### Effective electron mass and band gap for crystals that contain oxygen

The table lists the effective electron mass and band gap of 11 crystals that contain oxygen, calculated with LDA in FLEUR MaX-R8.1. The crystal structures were relaxed beforehand with HSE06. The mean atomic mass is not a calculated result. It follows from the formula.

```
crystal	electron mass (mₑ)	mean atomic mass (u)	band gap (eV)
BaSrScSbO6 (R3)	0.60	48.77	3.72
BeO (P4_2/mnm)	0.61	12.51	7.20
LaBiO4 (C2/c)	0.38	68.65	1.12
GaInAg2O4 (P2/m)	0.30	58.03	0.32
Ba3SnO4 (Amm2)	1.13	74.34	1.54
AlGaAg2O4 (P-3m1)	0.40	47.06	1.06
SrTiO3 (cubic perovskite)	0.55	36.70	1.79
TiZn2GeO6 (R3)	1.63	34.73	2.62
CaSiO3 (cubic perovskite)	0.39	23.23	3.90
SrO (CsCl type)	0.50	51.81	2.66
Nb2O5 (C2/m)	0.65	37.97	2.33
```

A higher mean atomic mass mostly goes with a smaller band gap in this table. Compare BaSrScSbO6 and SrTiO3: mean atomic mass 48.77 u against 36.70 u, band gap 3.72 eV against 1.79 eV. Despite the higher mean atomic mass, BaSrScSbO6 has the larger band gap. Range of the band gap: from 0.32 eV for GaInAg2O4 to 7.20 eV for BeO. Band gaps from LDA are typically underestimated relative to measurement.